Below are the mean nearest-neighbour distance and density of states near the Fermi level of 11 crystals that contain nitrogen, obtained from WC calculations in GPAW.

\begin{tabular}{lrrr}
\hline
crystal & structure & mean nearest-neighbour distance (Å) & DOS within 0.2 eV of the Fermi level (states/eV per atom) \\
\hline
NbN & NiAs type & 2.1926 & 0.20 \\
NbVN2 & Pmm2 & 2.1211 & 0.14 \\
Zr2HfTiN2 & Amm2 & 2.1673 & 0.50 \\
HfTiN2 & P4/mmm & 2.1905 & 0.40 \\
GaBSbN & P3m1 & 1.8549 & 0.14 \\
AlGa2SbN2 & P3m1 & 2.0833 & 0.24 \\
VN & NiAs type & 2.0562 & 0.48 \\
TaZnN2 & P-6m2 & 2.1746 & 0.44 \\
Hf4Al2CN & P-3m1 & 2.4164 & 0.35 \\
VN & zinc blende & 1.9047 & 1.08 \\
TaMnN2 & P-6m2 & 2.1245 & 0.49 \\
\hline
\end{tabular}

Across the table, the density of states near the Fermi level varies without evident dependence on the mean nearest-neighbour distance.